I calculated the density of states near the Fermi level and change in volume per atom of 9 point defects in crystals that contain silicon with r2SCAN, using the unnamed plane-wave code, and the values are collected below.

\begin{tabular}{lrrrr}
\hline
crystal & crystal structure & defect & DOS within 0.4 eV of the Fermi level (states/eV per atom) & change in volume (\%) \\
\hline
Si6GeC5 & Pmm2 & 4.17\% Ga & 0.051 & 0.4 \\
SnGeSiC & Pm & 8.33\% B & 0.059 & 0.5 \\
BaSi2 & CdI2 type & 11.1\% Sc & 0.273 & -3.2 \\
AlCo2Si2 & P-3m1 & Ir-doped, cell of 45 atoms & 0.314 & 1.4 \\
NiSi2 & fluorite & Hf-doped, cell of 24 atoms & 0.355 & 5.9 \\
ZrTi3Si4 & Pm & Nb-doped, cell of 32 atoms & 0.363 & 0.2 \\
Ta2Si & I4/mcm & 25\% As & 0.571 & 1.0 \\
Fe11Si5 & Pm-3m & 10\% Sb & 0.760 & 2.8 \\
CeCo2Si2 & I4/mmm & Y-doped, cell of 25 atoms & 0.939 & -0.7 \\
\hline
\end{tabular}

Hf-doped NiSi2 has the largest change in volume per atom in the table (5.9 %), and BaSi2 with 11.1% Sc has the smallest change in volume per atom (-3.2 %). The density of states near the Fermi level and the change in volume per atom do not appear to be related in any clear way here.